Listed below are the maximum shift of a host atom and density of states near the Fermi level of 11 nitrogen vacancies, as calculated with r2SCAN in VASP 6.6.1.

\begin{tabular}{lrrrr}
\hline
crystal & crystal structure & defect & max. shift of a host atom (Å) & DOS within 0.4 eV of the Fermi level (states/eV per atom) \\
\hline
TiMoN & P3m1 & N vacancy, cell of 26 atoms & 0.08 & 0.52 \\
WMo3N4 & P-6m2 & N vacancy (next to 6 Mo), cell of 31 atoms & 0.06 & 0.39 \\
Ti2CN & R-3m & N vacancy, cell of 31 atoms & 0.06 & 0.32 \\
Ta3Nb2CN4 & P3m1 & N vacancy (site 4 of 4), cell of 39 atoms & 0.03 & 0.25 \\
ZrHfTiN3 & P3m1 & N vacancy (next to 3 Ti and 3 Zr), cell of 23 atoms & 0.09 & 0.37 \\
Al4Ga2As3N3 & P3m1 & N vacancy (next to 4 Al), cell of 35 atoms & 0.55 & 0.15 \\
Zr2HfTiN4 & Pmm2 & N vacancy (site 2 of 4), cell of 31 atoms & 0.07 & 0.37 \\
HfTi2N3 & I4/mmm & N vacancy (next to 4 Hf and 2 Ti), cell of 29 atoms & 0.03 & 0.39 \\
Zr4N3 & R3m & N vacancy (site 3 of 3), cell of 27 atoms & 0.07 & 0.48 \\
Al4PN3 & P3m1 & N vacancy (site 1 of 3), cell of 31 atoms & 0.22 & 0.11 \\
TaNb3N4 & P-6m2 & N vacancy (next to 6 Nb), cell of 31 atoms & 0.03 & 0.31 \\
\hline
\end{tabular}

The N vacancy in TiMoN has the highest density of states near the Fermi level of all entries (0.52 states/eV per atom), while the N vacancy in Al4PN3 has the lowest (0.11 states/eV per atom). For these crystals, the density of states near the Fermi level and the maximum shift of a host atom appear to be unrelated. Averaged over the 5 crystals that contain titanium, the density of states near the Fermi level is 0.39 states/eV per atom. For the remaining crystals the mean is 0.28 states/eV per atom.